Below are the minimum optical phonon frequency and mean nearest-neighbour distance of 11 crystals of space group F-43m. All values come from PBEsol calculations run in VASP.

```
crystal     min. optical phonon at Γ (cm⁻¹)  mean nearest-neighbour distance (Å)
Si5GeN8                                 283                                 1.83
CaMgFeH6                                182                                 1.75
LiGaAgPt                                133                                 2.68
InCuAgPd                                120                                 2.73
ZrNi4Cu                                 117                                 2.47
MoTeS                                    85                                 2.51
ZnAg2Ge                                  75                                 2.79
Cu4PdSn                                  64                                 2.56
CsRbPtCl6                                50                                 2.60
KCaZrNbO6                              -183                                 2.16
CaZrHfPbO6                             -213                                 2.22
```

As far as this table goes, knowing the minimum optical phonon frequency says little about the mean nearest-neighbour distance. Taking the 3 crystals that contain zirconium separately, their mean minimum optical phonon frequency is -93 cm⁻¹, and that of the others 124 cm⁻¹. At 283 cm⁻¹, the minimum optical phonon frequency of Si5GeN8 is the highest in the set, while CaZrHfPbO6 comes lowest with -213 cm⁻¹.

Negative values in the phonon frequency table are imaginary frequencies written with a minus sign. A structure with such a frequency is not stable in this form.